For this table we took 9 crystals of space group Cm and ran PBE+D3(BJ) calculations in CP2K 2026.2 to get their band gap, density and volume per atom. The mean atomic mass in the table was not a calculated result. It followed directly from the formula.

```
crystal	band gap (eV)	mean atomic mass (u)	density (g/cm³)	volume per atom (Å³)
Cd3Te2Se	0.391	112	5.6	33.05
Al4As3P	1.421	45	3.4	22.09
Cu2GeSe3	0.000	73	5.5	21.95
AlCuBr2Cl2	1.345	54	3.8	23.18
AlInTlAs3	0.000	95	5.8	27.24
In5AsP3N	0.000	76	5.2	24.04
In4As3P	0.000	89	5.3	27.95
Al4GaInN6	2.423	31	4.6	11.45
Ga4As3P	0.621	67	5.0	22.28
```

AlInTlAs3 stood out with the highest density of the set, 5.8 g/cm³, and Al4As3P with the lowest density, 3.4 g/cm³. When we lined up mean atomic mass against density, the crystals with a higher mean atomic mass mostly had a higher density too, though not in every case.

Cd3Te2Se and AlInTlAs3 were among the cases that broke the trend. With 112 u, Cd3Te2Se had a mean atomic mass that was higher than the 95 u of AlInTlAs3, and still its density of 5.6 g/cm³ was lower than the 5.8 g/cm³ of AlInTlAs3. The atoms of Cd3Te2Se were heavier than those of AlInTlAs3, yet Cd3Te2Se came out less dense. That was because each atom occupied more volume, 33.05 Å³ compared with 27.24 Å³.